### Computed bulk modulus and elastic constant C13 for crystals of space group R3m

Using PBEsol in VASP 6.6.1, we calculated the bulk modulus and elastic constant C13 of 10 crystals of space group R3m, and the results are listed below.

```
crystal	bulk modulus (GPa)	C13 (GPa)
NaAgCl2	26.12	20.89
AlHgSbSe	50.59	32.49
Al2CuAg	109.53	76.03
In5SbP4	59.35	34.01
NbAu3Te3Se	33.39	21.92
Zn5Te3Se2	55.24	32.68
InBAsP	82.03	49.15
CsGeBr3	16.45	9.54
BaPH	35.67	23.78
LuScNi2Sb2	110.56	67.30
```

A higher bulk modulus mostly comes with a higher elastic constant C13 in this table, though not in every case. Exceptions exist. Take LuScNi2Sb2: its bulk modulus, 110.56 GPa, is higher than that of Al2CuAg, 109.53 GPa. Yet its elastic constant C13, 67.30 GPa, is lower than that of Al2CuAg, 76.03 GPa.